### Computed values of change in volume per atom and density of states near the Fermi level for vanadium-doped crystals that contain nitrogen

I used the unnamed code with PBE to calculate the change in volume per atom and density of states near the Fermi level for 8 vanadium-doped crystals that contain nitrogen. The table gives the values I obtained.

| crystal | crystal structure | defect | change in volume (%) | DOS within 0.4 eV of the Fermi level (states/eV per atom) |
|---|---|---|---|---|
| Hf5N5O2 | C2/m | V-doped, cell of 36 atoms | -1.18 | 0.144 |
| HfTiN2 | Pmmn | V-doped, cell of 32 atoms | -0.58 | 0.377 |
| TiMoN2 | P6_3/mmc | V-doped, cell of 32 atoms | -0.70 | 0.577 |
| Hf3TiN4 | C2/m | V-doped, +1.5% biaxial strain in the (010) plane, cell of 32 atoms | -0.66 | 0.398 |
| NbN | NiAs type | V-doped, cell of 36 atoms | -0.98 | 0.225 |
| TaW2Mo2N5 | P-6m2 | V-doped, cell of 40 atoms | -0.78 | 0.502 |
| WMoN2 | Pmm2 | V-doped, cell of 32 atoms | -1.04 | 0.545 |
| WN | WC type | V-doped, cell of 36 atoms | -0.85 | 0.530 |

- For these crystals, knowing the change in volume per atom does not tell me much about the density of states near the Fermi level.
- For the 3 crystals that contain molybdenum, I got a mean density of states near the Fermi level of 0.541 states/eV per atom, compared with 0.335 states/eV per atom for all other crystals in the table.
- I found the highest density of states near the Fermi level for V-doped TiMoN2, at 0.577 states/eV per atom, while the lowest belongs to V-doped Hf5N5O2, at 0.144 states/eV per atom.